## A computational survey of distance to the site's neighbours and substitution energy in point defects in crystals that contain silicon

Using SevenNet-l3i5 within SevenNet, we calculated the distance to the site's neighbours and substitution energy of 9 point defects in crystals that contain silicon. The results are collected in the table.

| crystal | crystal structure | defect | mean distance to neighbours (Å) | substitution energy (eV) |
|---|---|---|---|---|
| Si3N4 | I-43d | C-doped, cell of 28 atoms | 1.7999 | 3.2 |
| MgSiN2 | Pna2_1 | F-doped, cell of 32 atoms | 1.8781 | 1.9 |
| ZnAg2SiO4 | Pc | Cd-doped, cell of 32 atoms | 2.1914 | 0.9 |
| SiGe | zinc blende | B-doped, cell of 32 atoms | 2.0886 | 0.9 |
| Si3Sn | P-4m2 | Bi-doped, cell of 32 atoms | 2.6986 | 0.8 |
| Nb3Si | Pm-3n | Sb-doped, cell of 32 atoms | 2.9428 | 0.5 |
| Si3Ge4Sn | P-43m | Al-doped, cell of 32 atoms | 2.5126 | -0.1 |
| NbPt2Si3 | Pmc2_1 | Ti-doped, cell of 24 atoms | 2.7395 | -0.3 |
| SrNbRu2Si2 | P4mm | Ti-doped, cell of 24 atoms | 2.7707 | -0.6 |

Among the crystals considered, Sb-doped Nb3Si has the largest distance to the site's neighbours (2.9428 Å), while C-doped Si3N4 has the smallest (1.7999 Å). With some exceptions, the crystals with a higher substitution energy show a smaller distance to the site's neighbours. This tendency is not without exceptions. Although Sb-doped Nb3Si has the higher substitution energy (0.5 eV against -0.3 eV for Ti-doped NbPt2Si3), its distance to the site's neighbours of 2.9428 Å is larger than that of Ti-doped NbPt2Si3, 2.7395 Å. Separating the 3 crystals that contain niobium from the rest gives mean distance to the site's neighbours values of 2.8177 Å and 2.1949 Å, respectively.

Defect energies are reported for neutral defects, with atoms exchanged against the pure elements.